Listed below are the density and volume per atom of 14 crystals of space group P-6m2 that contain phosphorus, as calculated with PBE in VASP 6.6.1. The column for mean atomic mass comes straight from the formula of each crystal, not from the calculations.

```
crystal   mean atomic mass (u)  density (g/cm³)  volume per atom (Å³)
YTaP2                     83.0            6.060                  22.7
LiYP                      42.3            2.528                  27.8
ScIn3SbP                  90.4            5.786                  25.9
B3Sb2P                    51.2            5.077                  16.7
Sc2GaP3                   42.1            3.942                  17.7
BaZrP                     86.5            4.681                  30.7
Al2GaP3                   36.1            3.379                  17.7
Si4PI                     45.0            3.887                  19.2
Al3BP2                    25.6            1.706                  24.9
Si4P                      28.7            2.043                  23.3
Li2P                      15.0            1.370                  18.1
LaPSe4                    81.0            5.938                  22.6
Dy2BiP3                  104.5            7.680                  22.6
B2P3                      22.9            2.009                  18.9
```

Across the table, a higher mean atomic mass is mostly found in crystals whose density is higher. Against this tendency, YTaP2 has a higher density than ScIn3SbP (6.060 g/cm³ against 5.786 g/cm³) but a lower mean atomic mass (83.0 u against 90.4 u). For ScIn3SbP, the heavier atoms are outweighed by a larger volume per atom: 25.9 Å³ against 22.7 Å³ for YTaP2. This is why ScIn3SbP is the less dense of the two.